# Calculated energy above the bulk, band gap and effective hole mass of sheets that contain tin

I ran rev-vdW-DF2 calculations in VASP for 13 sheets that contain tin, and the table below gives the energy above the bulk, band gap and effective hole mass that came out of them.

| crystal | form | energy above the bulk (J/m²) | band gap (eV) | hole mass (mₑ) |
|---|---|---|---|---|
| ZnSnSeS | 3 layers | 0.308 | 0.99 | 1.709 |
| HfSnO3 | single layer | 0.186 | 3.54 | 1.639 |
| HgSnSe2 | single layer | 0.327 | 0.36 | 0.141 |
| SnPbTe2 | single layer | 0.432 | 0.91 | 0.091 |
| V2Sn3O8 | 2 layers | 0.338 | 2.10 | 1.304 |
| PtMoSnSe6 | single layer | 0.393 | 0.41 | 0.511 |
| SnPS3 | 3 layers | 0.261 | 1.55 | 0.564 |
| NbSn2BiO6 | 2 layers | 0.208 | 1.98 | 0.741 |
| GeSnS3 | 2 layers | 0.368 | 1.49 | 0.677 |
| SnSe2 | 2 layers | 0.305 | 0.57 | 0.331 |
| CdSnI3Br | single layer | 0.195 | 1.80 | 0.830 |
| MnSnP2S6 | single layer | 0.264 | 1.11 | 0.784 |
| Hf2SnS6 | single layer | 0.297 | 1.04 | 0.410 |

The band gap follows the effective hole mass fairly well, in the sense that crystals whose effective hole mass is larger mostly have a larger band gap too. Not every pair fits, though. ZnSnSeS has an effective hole mass of 1.709 mₑ and NbSn2BiO6 one of 0.741 mₑ, so ZnSnSeS is the one with the larger effective hole mass, and still its band gap of 0.99 eV is smaller than the 1.98 eV of NbSn2BiO6.